We calculate the mean nearest-neighbour distance and surface energy of 7 films that contain nitrogen with PET-MAD-S 1.6, using UPET, and collect the results in the table below.

```
crystal         crystal structure    film  mean nearest-neighbour distance (Å)  surface energy (J/m²)
LuN(001)                rock salt  14.3 Å                                 2.31                    1.5
Ti3CN2(001)                  Immm   9.1 Å                                 2.05                    3.0
HfTi2V2N5(001)               Immm  22.4 Å                                 2.07                    3.0
Zr3TiN2(010)                 Amm2  11.5 Å                                 2.17                    2.3
ZrTi4N5(100)                 C2/m  13.1 Å                                 2.05                    2.8
YIn2N3(10-10)               P-3m1  11.8 Å                                 2.24                    2.5
Sr2N(11-20)                  R-3m   7.7 Å                                 2.36                    0.6
```

A larger mean nearest-neighbour distance largely goes together with a lower surface energy, though not for every pair of crystals. The tendency does not hold for HfTi2V2N5(001) and ZrTi4N5(100). With a mean nearest-neighbour distance of 2.07 Å, HfTi2V2N5(001) exceeds ZrTi4N5(100) (2.05 Å) in this respect, but its surface energy of 3.0 J/m² is higher than that of ZrTi4N5(100), which is 2.8 J/m². Averaged over the 4 crystals that contain titanium, the surface energy is 2.8 J/m², compared with 1.5 J/m² for the rest.